Calculations with PBE+D3 in SIESTA gave the band gap and formation energy of 12 crystals that contain selenium shown in the table. The column for mean atomic mass is computed from the formula alone.

| crystal | mean atomic mass (u) | band gap (eV) | formation energy (eV/atom) |
|---|---|---|---|
| Hg8Te2Se3S3 (P3m1) | 137.1 | 0.000 | -0.260 |
| BiSbTe2Se (P2_1/m) | 133.0 | 0.000 | -0.267 |
| Cu2HgSiSe4 (I-4) | 84.0 | 0.191 | -0.240 |
| InSe (R3m) | 96.9 | 0.196 | -0.580 |
| Li2Ag2TeSe (P4mm) | 72.7 | 0.346 | -0.591 |
| Ba3In2Se3O3 (Imm2) | 84.2 | 0.356 | -1.744 |
| Cd5HgSe4S2 (P3m1) | 95.2 | 0.401 | -0.597 |
| ZnCdTeSe (R3m) | 96.1 | 0.784 | -0.453 |
| Zn5Te4Se (R3m) | 91.6 | 0.788 | -0.346 |
| Al2SeS (P-6m2) | 41.2 | 1.333 | -0.846 |
| MgZn4Se5 (R3m) | 68.1 | 1.536 | -0.759 |
| BeSe (wurtzite) | 44.0 | 3.913 | -0.709 |

Among the crystals listed, formation energy is highest for Cu2HgSiSe4 and lowest for Ba3In2Se3O3, with -0.240 eV/atom and -1.744 eV/atom respectively. A higher formation energy mostly goes with a smaller band gap. One exception: formation energy is -0.346 eV/atom for Zn5Te4Se and -0.591 eV/atom for Li2Ag2TeSe, while band gap is 0.788 eV for Zn5Te4Se and 0.346 eV for Li2Ag2TeSe, so the band gap of Zn5Te4Se is larger despite its higher formation energy. The 5 crystals that contain tellurium have a mean formation energy of -0.383 eV/atom. For the others, the mean is -0.782 eV/atom.

With PBE+D3, calculated band gaps tend to be smaller than those measured.